## Crystals that contain oxygen: volume per atom and band gap

Below are the volume per atom and band gap for 8 crystals that contain oxygen, calculated with PBE as implemented in the unnamed code. The mean atomic mass column comes straight from the chemical formula rather than from the calculations. As is usual for PBE, the calculated band gaps are likely smaller than the measured ones.

```
crystal    structure  volume per atom (Å³)  band gap (eV)  mean atomic mass (u)
LiNbH3O          P-1                 10.38            0.0                    20
Ti3TaO8         P2/m                 11.11            0.0                    38
MnCr2AuO4       C2/m                 11.89            0.0                    52
ZrGeO4          Cmmm                 11.46            1.3                    38
LiLaTi2O6     P4/mmm                 11.80            2.0                    34
Na2NbSbO6        R-3                 12.05            2.5                    36
YScAl2O6      P2_1/c                 11.54            3.3                    28
YScSiGeO7         P1                 12.96            4.5                    32
```

There is a general tendency for the band gap to be larger where the volume per atom is larger, with some exceptions. The trend breaks for MnCr2AuO4 relative to ZrGeO4, where a larger volume per atom (11.89 Å³ rather than 11.46 Å³) comes with a band gap that is smaller, namely 0.0 eV rather than 1.3 eV. Despite a very similar volume per atom, 11.46 Å³ and 11.54 Å³, the band gap of ZrGeO4 (1.3 eV) is clearly different from that of YScAl2O6 (3.3 eV).